Each row of the table is one of 7 crystals that contain oxygen. The density and effective hole mass are given for each. The calculations used PBE and were run in VASP.

```
crystal              density (g/cm³)  hole mass (mₑ)
LuAl3O6 (Cm)                    5.30             3.5
Si3GeC2S2O2 (P1)                2.76             2.5
NaLi3Nb4O12 (R3)                4.23             2.4
SnSiO4 (Pmmm)                   5.59             1.7
SrCaZr2O6 (I-42m)               4.89             1.1
PbTiO3 (P4mm)                   7.16             0.6
Ti3SnPb2O9 (P4/mmm)             7.31             0.5
```

Now compare effective hole mass and density. Crystals with a larger effective hole mass mostly have a lower density. This is a tendency, not a strict rule. The trend does not hold for every pair. Compare LuAl3O6 with NaLi3Nb4O12. The effective hole mass of LuAl3O6 is 3.5 mₑ, that of NaLi3Nb4O12 is 2.4 mₑ. But the density of LuAl3O6 is higher, at 5.30 g/cm³ against 4.23 g/cm³. A word of caution. These calculations do not show whether a crystal can be made. Some of the crystals here exist only on paper.